I used VASP with PBE+U to calculate the formation energy and maximum atomic spin moment of 10 crystals that contain fluorine, and the table lists the results.

```
crystal             formation energy (eV/atom)  max. spin moment of an atom (μB)
NiCu5F8 (R-3m)                           -1.51                               1.8
Cs2Ni3SnF12 (R-3m)                       -2.67                               1.8
Ba2MnF6 (Cmce)                           -3.76                               4.7
LiMn2F7 (C2/c)                           -2.87                               3.9
Co2SeO4F2 (C2/c)                         -1.56                               2.7
Mn4OF6 (Ccce)                            -2.77                               4.7
Cs2ZrMn3F12 (R-3m)                       -3.33                               4.7
Cs2NiF4 (I4/mmm)                         -2.71                               1.8
Rb2KCo2F7 (Fmmm)                         -2.72                               2.8
Hf2CoAgF11 (C2/m)                        -3.43                               2.8
```

At -1.51 eV/atom, the formation energy of NiCu5F8 is the highest in the set. The lowest formation energy belongs to Ba2MnF6, with -3.76 eV/atom. Crystals with a higher formation energy mostly have a smaller maximum atomic spin moment. Mn4OF6 does not fit this tendency: its formation energy is higher than that of Hf2CoAgF11 (-2.77 eV/atom against -3.43 eV/atom), yet its maximum atomic spin moment is larger (4.7 μB against 2.8 μB). With a formation energy of -2.77 eV/atom, Mn4OF6 is close to Rb2KCo2F7 at -2.72 eV/atom. Their maximum atomic spin moments, 4.7 μB and 2.8 μB, are clearly different. Taking the 4 crystals that contain manganese as a group, I obtain a mean formation energy of -3.18 eV/atom, against -2.43 eV/atom for all other entries.